### Computed minimum direct gaps for a set of crystals of three elements

For 6 crystals of three elements, the minimum direct gaps were computed with B3LYP. The program used was VASP 6.6.1. The table summarises the results. These calculations start from crystal structures that had been relaxed with PBE. Only the mean atomic mass is not a calculated quantity here, as it follows from the formula.

```
crystal                    mean atomic mass (u)  minimum direct gap (eV)
ZnCd3Te4 (P-43m)                            114                    1.777
ZnCd3Se4 (P-43m)                             90                    1.808
ZnCd3S4 (P-43m)                              66                    2.534
HfGeO3 (cubic perovskite)                    60                    3.333
ZnCd3O4 (P-43m)                              58                    1.548
ZrTiS4 (P2_1/m)                              45                    1.931
```

Among these crystals, the minimum direct gap is largest for HfGeO3 and smallest for ZnCd3O4, with values of 3.333 eV and 1.548 eV respectively. If we compare mean atomic mass and minimum direct gap, no consistent pattern emerges in this set. In the series ZnCd3O4 1.548 eV, ZnCd3S4 2.534 eV, ZnCd3Se4 1.808 eV, ZnCd3Te4 1.777 eV, a single element is replaced by the next one down its group. The minimum direct gap rises at some steps and falls at others.